## Computed formation energy and mean nearest-neighbour distance for crystals that contain selenium

Calculated with r2SCAN in VASP 6.6.1, the formation energy and mean nearest-neighbour distance of 10 crystals that contain selenium are summarized in the following table.

| crystal | formation energy (eV/atom) | mean nearest-neighbour distance (Å) |
|---|---|---|
| Be3HgSe2S2 (Pmm2) | -0.7947 | 2.223 |
| MgCu7Se2S6 (P3m1) | -0.4000 | 2.263 |
| FeSe2 (Pnnm) | -0.3094 | 2.361 |
| SiSeS (P4/mbm) | 0.3272 | 2.439 |
| MgZnCd2Se4 (Imm2) | -0.9363 | 2.540 |
| Cd4TeSeS2 (Cm) | -0.6983 | 2.604 |
| PtPbTeSe (P4/mmm) | -0.1510 | 2.885 |
| BiSeI (Pnma) | -0.5602 | 2.889 |
| Ge5Te3Se2 (R-3m) | -0.0449 | 2.903 |
| Pb4SeS3 (Pmmm) | -0.6716 | 2.993 |

Among the crystals listed, the highest formation energy is found for SiSeS, at 0.3272 eV/atom, while MgZnCd2Se4 has the lowest, at -0.9363 eV/atom. For these crystals, knowing the formation energy gives little indication of the mean nearest-neighbour distance.